### Crystals of space group I-4 compared by band gaps

The rows hold 12 crystals of space group I-4. Their band gaps are calculated values, obtained with AM05 in Quantum ESPRESSO. PBEsol was used for the relaxation that preceded these calculations. The mean atomic mass was not computed. It is read off the chemical formula. Not every crystal here is known to be makeable. Calculations of this kind cannot tell, and some exist only on paper.

| crystal | mean atomic mass (u) | band gap (eV) |
|---|---|---|
| In2CdSe4 | 94.0 | 0.95 |
| GaInCdSe4 | 87.5 | 1.14 |
| ZrHfTiSiSe8 | 81.5 | 0.20 |
| Ga2CdSe4 | 81.1 | 1.44 |
| Mg2HfSiAs4 | 69.4 | 0.95 |
| NaAl2AgSe4 | 62.6 | 1.68 |
| ZrHfTiSiS8 | 50.2 | 0.54 |
| ZrHfTiSiO8 | 39.5 | 3.21 |
| ZrSiGeSnO8 | 36.6 | 2.69 |
| Zr2SiGeO8 | 34.3 | 4.08 |
| Mg2SiSnN4 | 31.4 | 2.13 |
| ZrSi2GeO8 | 29.0 | 2.40 |

The band gap ranges from 0.20 eV for ZrHfTiSiSe8 to 4.08 eV for Zr2SiGeO8. Band gap and mean atomic mass run in opposite directions, as a rule. A larger band gap mostly comes with a lower mean atomic mass. Exceptions exist. Take GaInCdSe4: its band gap, 1.14 eV, is larger than that of ZrHfTiSiS8, 0.54 eV. Yet its mean atomic mass, 87.5 u, is higher than that of ZrHfTiSiS8, 50.2 u. Averaged over the 4 crystals that contain oxygen, the band gap is 3.09 eV. Over all other crystals it is 1.13 eV.